The table collects the calculated band gap, ionisation energy and electron affinity of 13 films with (11-20) faces, obtained with HSE03 as implemented in VASP 6.6.1. The geometries used here had been obtained beforehand by relaxation with PBEsol.

| crystal | crystal structure | film | band gap (eV) | ionisation energy (eV) | electron affinity (eV) |
|---|---|---|---|---|---|
| Al3As2P(11-20) | P3m1 | 5.9 Å | 0.742 | 5.8 | 5.03 |
| SrCaAl4Si4(11-20) | – | 8 Å, Ca at the surface | 0.825 | 4.2 | 3.34 |
| AlInP2(11-20) | R3m | 6.0 Å | 1.038 | 5.8 | 4.75 |
| Mg3Bi2(11-20) | P-3m1 | 4.7 Å | 1.261 | 4.7 | 3.44 |
| ScN(11-20) | P6_3/mmc | 5.5 Å | 1.679 | 3.6 | 1.90 |
| In3SbAsP(11-20) | P3m1 | 4.4 Å | 1.926 | 5.4 | 3.43 |
| CdTe(11-20) | wurtzite | 9.2 Å | 2.297 | 5.8 | 3.48 |
| Be3CdSeS3(11-20) | R3m | 5.4 Å | 2.499 | 6.3 | 3.80 |
| Zn2TeS(11-20) | P3m1 | 6.1 Å | 2.821 | 6.0 | 3.21 |
| LiAlS2(11-20) | P3m1 | 9.4 Å | 3.069 | 6.6 | 3.48 |
| Tl3IBr2(11-20) | P-6m2 | 4.5 Å | 3.153 | 5.6 | 2.41 |
| Zn3BeSeS3(11-20) | P3m1 | 5.6 Å | 3.459 | 6.6 | 3.12 |
| AgHF2(11-20) | R-3m | 3.7 Å | 4.132 | 7.6 | 3.42 |

A broad positive relation between band gap and ionisation energy is seen: the crystals with a larger band gap mostly show a higher ionisation energy. The tendency does not hold for ScN(11-20) and Al3As2P(11-20). With a band gap of 1.679 eV, ScN(11-20) exceeds Al3As2P(11-20) (0.742 eV), but its ionisation energy, 3.6 eV, is lower than that of Al3As2P(11-20), 5.8 eV.